Values of distance to the site's neighbours and change in volume per atom are given for 13 point defects in crystals that contain niobium. All were obtained from PET-MAD-S 1.6 calculations performed with UPET 0.3.1.

```
crystal,crystal structure,defect,mean distance to neighbours (Å),change in volume (%)
NbPb2,P6_222,11.1% Mo,3.129,-0.50
Nb3Al,Pm-3n,"Sn-doped, cell of 32 atoms",2.975,1.00
Nb3Sn,Pm-3n,25% Zn,2.874,-1.96
TaNb3Co8,P-4m2,"Hf-doped, cell of 24 atoms",2.824,0.69
NbMo,Cmm2,16.7% W,2.764,-0.93
NbRu3,Cu3Au type,4.17% Co,2.699,-0.70
NbWC2,P-6m2,"Se-doped, cell of 32 atoms",2.479,4.34
TaNb2CN2,P3m1,"F-doped, cell of 24 atoms",2.325,0.30
HfNbWC3,P3m1,16.7% N,2.300,-0.02
Nb6C5,C2/m,6.67% B,2.252,0.35
TaNbN2,P-6m2,11.1% V,2.177,-0.90
NbSi2C3,P3m1,5.56% B,2.070,0.46
Nb2Si3C5,Imm2,4% B,2.049,0.72
```

The change in volume per atom is largest for Se-doped NbWC2, at 4.34 %, and smallest for Nb3Sn with 25% Zn, at -1.96 %. No clear relation between the distance to the site's neighbours and the change in volume per atom is apparent in the table. Averaged over the 6 crystals that contain carbon, the change in volume per atom is 1.02 %. Over the other crystals it is -0.47 %.